Work function, surface energy and net spin moment per atom for a set of films that contain cobalt

The table lists 10 films that contain cobalt together with their work function, surface energy and net spin moment per atom, calculated with PBE in Quantum ESPRESSO.

```
crystal        crystal structure    film  work function (eV)  surface energy (J/m²)  net moment per atom (μB)
LiCoO2(110)               P4/mmm   6.3 Å                 4.7                  0.289                       0.6
SrCo2As2(101)             I4/mmm   7.5 Å                 4.0                  0.835                       0.0
CoCu2Ag(110)              P4/mmm   7.6 Å                 4.4                  1.250                       0.4
ZrCoH3(100)                 Cmcm   7.1 Å                 3.7                  1.732                       0.2
CoNi3Pd2(010)               Amm2   3.7 Å                 4.9                  1.856                       0.9
Fe2CoPd(110)              P4/mmm   3.9 Å                 4.6                  1.946                       2.0
FeCo(11-20)              WC type   8.7 Å                 4.1                  1.979                       2.3
Fe3Co(110)                 Fm-3m   8.0 Å                 4.8                  2.399                       2.5
CoNiRu(11-20)               P3m1   5.2 Å                 4.5                  2.402                       0.8
Co3Ir2(001)                 Immm  19.4 Å                 4.9                  2.721                       1.1
```

Crystals with a larger net spin moment per atom tend to have a higher surface energy as well. The tendency does not hold for Fe2CoPd(110) and CoNiRu(11-20). With a net spin moment per atom of 2.0 μB, Fe2CoPd(110) exceeds CoNiRu(11-20) (0.8 μB), but the surface energy of Fe2CoPd(110), 1.946 J/m², is lower than that of CoNiRu(11-20), 2.402 J/m². The tendency is also violated by LiCoO2(110) relative to ZrCoH3(100). With 0.6 μB, the net spin moment per atom of LiCoO2(110) is larger than the 0.2 μB of ZrCoH3(100), whereas the surface energy of LiCoO2(110) is lower, at 0.289 J/m² against 1.732 J/m². Of all crystals listed, Co3Ir2(001) has the highest surface energy (2.721 J/m²) and LiCoO2(110) the lowest (0.289 J/m²).